Computed outward shift of the neighbours and maximum shift of a host atom of selected point defects in crystals that contain selenium

Below are the outward shift of the neighbours and maximum shift of a host atom of 10 point defects in crystals that contain selenium, each obtained from a PET-OMat-S+D3(BJ) calculation in UPET.

\begin{tabular}{lrrrr}
\hline
crystal & crystal structure & defect & mean outward shift of neighbours (Å) & max. shift of a host atom (Å) \\
\hline
Sn2SeS3 & – & Sn-on-Se antisite, sheet, cell of 36 atoms & 0.12 & 0.7 \\
Hf3SeS5 & P31m & Hf vacancy, cell of 26 atoms & 0.07 & 0.6 \\
Hf3Se5S & P3m1 & S vacancy, cell of 35 atoms & 0.06 & 0.1 \\
Sn2Se3S & Pm & Sn-on-Se antisite (site 2 of 3), cell of 24 atoms & 0.04 & 0.7 \\
Cd2SeS & P-4m2 & Se-on-Cd antisite, cell of 32 atoms & 0.00 & 0.2 \\
W3SeS5 & – & W vacancy (next to 4 S and 2 Se), sheet, cell of 26 atoms & -0.03 & 0.1 \\
WMoTe2Se2 & P3m1 & Mo vacancy, cell of 23 atoms & -0.04 & 0.2 \\
Zn3Se2S & P3m1 & Se vacancy (site 2 of 2), cell of 23 atoms & -0.25 & 0.8 \\
Ga2In2TeSe3 & P3m1 & Se vacancy (site 1 of 3), cell of 31 atoms & -0.31 & 0.3 \\
Ga8Te3Se3S2 & P3m1 & Ga vacancy (site 2 of 8), cell of 47 atoms & -0.52 & 1.0 \\
\hline
\end{tabular}

Across these crystals, the maximum shift of a host atom does not follow the outward shift of the neighbours in any clear way.